# Computed ionisation energy and mean nearest-neighbour distance for sheets that contain indium

We calculated the ionisation energy and mean nearest-neighbour distance of 7 sheets that contain indium. The calculations used r2SCAN+rVV10 and were run in the unnamed code.

| crystal | form | ionisation energy (eV) | mean nearest-neighbour distance (Å) |
|---|---|---|---|
| Li3Ga2InS6 | single layer | 7.251 | 2.347 |
| In2SeS | 2 layers | 6.125 | 2.554 |
| InSe | parallel, Se over In | 5.924 | 2.643 |
| In2Se3 | 2 layers | 5.687 | 2.622 |
| GaIn5Te6 | single layer | 5.636 | 2.752 |
| ScInTe3 | 2 layers | 5.432 | 2.806 |
| InTe | 2 layers | 5.326 | 2.812 |

Of all crystals in the table, Li3Ga2InS6 has the highest ionisation energy and InTe the lowest. Crystals with a larger mean nearest-neighbour distance mostly have a lower ionisation energy. An exception to the trend: InSe has a larger mean nearest-neighbour distance than In2Se3 (2.643 Å against 2.622 Å), but a higher ionisation energy (5.924 eV against 5.687 eV).